**Table of density and volume per atom for crystals of three elements**

Calculations with PBEsol+D3 in SIESTA gave density and volume per atom for 18 crystals of three elements. The table collects the results. Unlike the other columns, the mean atomic mass follows directly from the formula.

```
crystal          structure  density (g/cm³)  volume per atom (Å³)  mean atomic mass (u)
NaHO                   R3m            2.324                 9.526                 13.33
Mg5Se2S3               R3m            2.610                23.896                 37.56
Al2SeS                 R3m            3.008                22.770                 41.25
Cs2SiF6              Fm-3m            4.173                18.034                 45.32
AlAgS2               I-42d            4.049                20.398                 49.74
RbCdF3    cubic perovskite            4.975                17.014                 50.97
SbOF                  Pnma            5.555                15.620                 52.25
GaAgO2            P6_3/mmc            7.323                11.881                 52.40
Ga3In2P5             I-4m2            4.448                22.163                 59.37
MgZnSe2              P-6m2            4.426                23.224                 61.91
CdSnO2                P4mm            6.744                16.197                 65.78
GaCuSe2              I-42d            5.670                21.323                 72.80
Ga3SbAs2              Imm2            5.407                24.610                 80.13
In2SeS              Pmn2_1            5.892                24.002                 85.17
Cd2PbS3              I-4m2            5.404                27.049                 88.03
In4Se3S                R3m            5.392                28.032                 91.03
As2Te2Se              R-3m            6.254                25.703                 96.80
In4SbAs3              Amm2            5.627                29.725                100.73
```

Of the crystals in the table, In4SbAs3 has the largest volume per atom, at 29.725 Å³. The smallest volume per atom belongs to NaHO, at 9.526 Å³. Where the volume per atom is larger, the mean atomic mass is usually higher too. One exception is Mg5Se2S3. Its volume per atom of 23.896 Å³ exceeds the 16.197 Å³ of CdSnO2. Its mean atomic mass, 37.56 u, is nevertheless lower than the 65.78 u of CdSnO2. Al2SeS and GaAgO2 form another exception. Al2SeS has the larger volume per atom of the two, at 22.770 Å³ against 11.881 Å³. Its mean atomic mass, however, is lower than that of GaAgO2, at 41.25 u against 52.40 u. Compare Mg5Se2S3 and In2SeS. Their volume per atom is almost equal: 23.896 Å³ and 24.002 Å³. Their mean atomic mass is not: 37.56 u and 85.17 u.